### Table: ionisation energy, electron affinity and surface energy for films that contain oxygen

All values below come from PBEsol calculations in CP2K and give the ionisation energy, electron affinity and surface energy of 10 films that contain oxygen.

| crystal | crystal structure | film | ionisation energy (eV) | electron affinity (eV) | surface energy (J/m²) |
|---|---|---|---|---|---|
| ZrHfO4(010) | Pc | 10.1 Å | 7.1 | 3.68 | 1.9 |
| AlCoO3(0001) | R-3 | 17.1 Å | 5.9 | 5.21 | 1.7 |
| LaLuO3(11-20) | P3m1 | 5.6 Å | 3.9 | 1.32 | 1.3 |
| NbCoO4(110) | C2/m | 10.8 Å | 5.7 | 5.57 | 1.0 |
| ScInO3(100) | C2/m | 11.5 Å | 6.2 | 4.24 | 1.0 |
| LiInO2(001) | I4_1/amd | 9.3 Å | 5.3 | 4.24 | 0.8 |
| HfTiO4(010) | Pc | 5.3 Å | 8.1 | 4.30 | 0.8 |
| LaNbO4(001) | I4_1/a | 8.6 Å | 6.9 | 3.00 | 0.8 |
| Ba2LiReO6(110) | Fm-3m | 11.4 Å | 5.6 | 3.81 | 0.7 |
| Ag6TeO6(10-11) | R-3 | 10.0 Å | 5.6 | 5.38 | 0.4 |

The ionisation energy is highest for HfTiO4(010), at 8.1 eV, and lowest for LaLuO3(11-20), at 3.9 eV. Knowing the ionisation energy of a crystal here says little about its surface energy.